Results for films with (010) faces: electron affinity and minimum direct gap

For 10 films with (010) faces, we calculated the electron affinity and minimum direct gap with TPSS, using VASP. The results are collected in the table below. The crystal structures had been relaxed with r2SCAN before these calculations.

| crystal | crystal structure | film | electron affinity (eV) | minimum direct gap (eV) |
|---|---|---|---|---|
| CaLiN(010) | Pnma | 3.6 Å | 1.954 | 0.556 |
| Sn3Te2Se(010) | C2/m | 13.1 Å | 3.859 | 0.603 |
| CdSb(010) | Pbca | 8.3 Å | 3.733 | 0.961 |
| MgZn2Se3(010) | Imm2 | 18.3 Å | 3.956 | 2.127 |
| GeSnO4(010) | Cmmm | 13.3 Å | 6.196 | 1.286 |
| Cd2TeSe(010) | Pmn2_1 | 8.9 Å | 4.009 | 1.488 |
| Cd3SeS2(010) | Imm2 | 12.6 Å | 4.338 | 1.450 |
| In3SbAsP(010) | Imm2 | 4.4 Å | 3.665 | 1.095 |
| RbK2Cl3(010) | Immm | 9.5 Å | 0.945 | 5.218 |
| Pb5Se2S3(010) | Immm | 12.2 Å | 3.130 | 1.339 |

In this table, the minimum direct gap shows no clear dependence on the electron affinity. The electron affinity is largest for GeSnO4(010) (6.196 eV) and smallest for RbK2Cl3(010) (0.945 eV).